For 17 crystals that contain oxygen, the elastic constant C13, elastic constant C33, volume per atom and elastic constant C11 given here were obtained from SevenNet-0 calculations carried out with SevenNet 0.13.0.

```json
[
  {"crystal": "Mg3SeO2 (P-3m1)", "C13 (GPa)": 64, "C33 (GPa)": 203.18, "volume per atom (Å³)": 13.03, "C11 (GPa)": 175.30},
  {"crystal": "LaLu2AlO6 (R3)", "C13 (GPa)": 99, "C33 (GPa)": 210.27, "volume per atom (Å³)": 13.26, "C11 (GPa)": 256.43},
  {"crystal": "YAlO3 (R-3)", "C13 (GPa)": 97, "C33 (GPa)": 268.07, "volume per atom (Å³)": 11.60, "C11 (GPa)": 276.17},
  {"crystal": "BaCaSn2O6 (P4/mmm)", "C13 (GPa)": 77, "C33 (GPa)": 257.44, "volume per atom (Å³)": 14.05, "C11 (GPa)": 251.42},
  {"crystal": "Ba2GaAuO4 (P4/mmm)", "C13 (GPa)": 44, "C33 (GPa)": 107.50, "volume per atom (Å³)": 17.14, "C11 (GPa)": 152.06},
  {"crystal": "Hf2SiGeO8 (I-4)", "C13 (GPa)": 142, "C33 (GPa)": 325.16, "volume per atom (Å³)": 10.19, "C11 (GPa)": 398.51},
  {"crystal": "MgMnO2 (P3m1)", "C13 (GPa)": 58, "C33 (GPa)": 167.95, "volume per atom (Å³)": 13.21, "C11 (GPa)": 146.09},
  {"crystal": "ScGa2InO6 (P-3m1)", "C13 (GPa)": 124, "C33 (GPa)": 246.67, "volume per atom (Å³)": 11.66, "C11 (GPa)": 253.07},
  {"crystal": "ScInCu2O4 (P312)", "C13 (GPa)": 97, "C33 (GPa)": 325.42, "volume per atom (Å³)": 13.68, "C11 (GPa)": 170.40},
  {"crystal": "HfO2 (P4_2/nmc)", "C13 (GPa)": 49, "C33 (GPa)": 217.77, "volume per atom (Å³)": 11.28, "C11 (GPa)": 348.31},
  {"crystal": "AlGaO3 (R3)", "C13 (GPa)": 78, "C33 (GPa)": 284.67, "volume per atom (Å³)": 9.79, "C11 (GPa)": 374.26},
  {"crystal": "HfO2 (rutile)", "C13 (GPa)": 137, "C33 (GPa)": 408.30, "volume per atom (Å³)": 12.72, "C11 (GPa)": 245.74},
  {"crystal": "LaAg2BiSe2O2 (P4mm)", "C13 (GPa)": 44, "C33 (GPa)": 73.09, "volume per atom (Å³)": 20.16, "C11 (GPa)": 110.37},
  {"crystal": "MoSnPbO6 (P312)", "C13 (GPa)": 51, "C33 (GPa)": 70.67, "volume per atom (Å³)": 15.14, "C11 (GPa)": 161.41},
  {"crystal": "Sr2WTeO8 (I-4)", "C13 (GPa)": 40, "C33 (GPa)": 88.29, "volume per atom (Å³)": 15.45, "C11 (GPa)": 102.70},
  {"crystal": "Cs2CaV4O12 (P4/mmm)", "C13 (GPa)": 25, "C33 (GPa)": 70.81, "volume per atom (Å³)": 18.59, "C11 (GPa)": 88.59},
  {"crystal": "MgCuO2 (P3m1)", "C13 (GPa)": 89, "C33 (GPa)": 109.56, "volume per atom (Å³)": 11.91, "C11 (GPa)": 164.32}
]
```

In general, a higher elastic constant C11 goes along with a smaller volume per atom in this set. The tendency does not hold for every pair. LaLu2AlO6 has the higher elastic constant C11 (256.43 GPa against 164.32 GPa for MgCuO2), yet its volume per atom of 13.26 Å³ is larger than that of MgCuO2, at 11.91 Å³. The comparison of BaCaSn2O6 with MgMnO2 yields an exception too, because the elastic constant C11 of BaCaSn2O6 is higher (251.42 GPa against 146.09 GPa) and yet its volume per atom is larger, 14.05 Å³ as opposed to 13.21 Å³ for MgMnO2. Averaged over the 3 entries that contain hafnium, the volume per atom is 11.40 Å³, compared with 14.19 Å³ for the rest.